**Computed density and formation energy of crystals that contain platinum**

The following values are calculated, not measured: density and formation energy for 16 crystals that contain platinum, obtained with LDA in Quantum ESPRESSO.

\begin{tabular}{lrrr}
\hline
crystal & structure & density (g/cm³) & formation energy (eV/atom) \\
\hline
LaPtSb & half-Heusler & 10.0 & -1.144 \\
CoPtRuMoSi8 & P2/m & 6.5 & -0.329 \\
NiPtSi & half-Heusler & 11.2 & -0.226 \\
Pt2Ge3 & P-3m1 & 11.8 & -0.243 \\
ScPt & CsCl type & 11.8 & -1.234 \\
Sc3NiPt2 & P-3m1 & 10.0 & -1.014 \\
Sc3Au2Pt & P-3m1 & 11.3 & -0.980 \\
Ag2Au3Pt & P4mm & 17.3 & 0.000 \\
PtPb4 & Ccce & 13.1 & -0.133 \\
Ti2Pt2SiGe & P-4m2 & 9.8 & -0.960 \\
Au3PtIr2 & P4mm & 21.1 & 0.076 \\
NiPt & R-3m & 16.6 & -0.027 \\
Ga3Pt & Pm-3n & 11.2 & -0.288 \\
LiAl2Pt & Heusler & 7.9 & -0.874 \\
La2Pd3Pt3 & P-4m2 & 14.0 & -0.807 \\
Mn2FePt3 & Cmmm & 15.9 & -0.116 \\
\hline
\end{tabular}

Of the crystals listed, Au3PtIr2 has the highest formation energy, at 0.076 eV/atom, while ScPt has the lowest, at -1.234 eV/atom. As a rule, though not without exceptions, a higher density goes together with a higher formation energy in this table. An exception is ScPt: its density (11.8 g/cm³) is higher than that of CoPtRuMoSi8 (6.5 g/cm³), yet its formation energy (-1.234 eV/atom) is lower than that of CoPtRuMoSi8 (-0.329 eV/atom). Sc3Au2Pt and Ga3Pt have nearly the same density (11.3 g/cm³ and 11.2 g/cm³), but clearly different formation energies (-0.980 eV/atom and -0.288 eV/atom). A mean formation energy of -1.076 eV/atom is found for the 3 crystals that contain scandium, compared with -0.390 eV/atom for the remainder.